## Debye temperature and mean nearest-neighbour distance computed for a set of crystals that contain cadmium

We report the Debye temperature and mean nearest-neighbour distance of 8 crystals that contain cadmium. All values were computed with Stillinger-Weber in LAMMPS.

```
crystal	elastic Debye temperature (K)	mean nearest-neighbour distance (Å)
Zn5Cd3S8 (Pm)	340.3	2.374
Zn3Cd3TeSe3S2 (P31m)	286.6	2.470
Zn3CdHg2S6 (Cm)	280.7	2.386
Zn2Cd2Te3Se (P3m1)	213.3	2.629
Cd3HgTe2Se2 (P3m1)	197.5	2.670
ZnCdTe2 (Pmc2_1)	197.2	2.685
Cd4HgTe4Se (R3m)	186.3	2.743
Zn2CdHg3Te6 (P1)	164.6	2.699
```

- The mean nearest-neighbour distance spans from 2.374 Å for Zn5Cd3S8 to 2.743 Å for Cd4HgTe4Se.
- We observe an inverse trend between the mean nearest-neighbour distance and the Debye temperature. Exceptions may occur.
- An exception appears for Zn3Cd3TeSe3S2 and Zn3CdHg2S6. Their mean nearest-neighbour distances are 2.470 Å and 2.386 Å, so the mean nearest-neighbour distance of Zn3Cd3TeSe3S2 is larger. Their Debye temperatures are 286.6 K and 280.7 K, so the Debye temperature of Zn3Cd3TeSe3S2 is higher.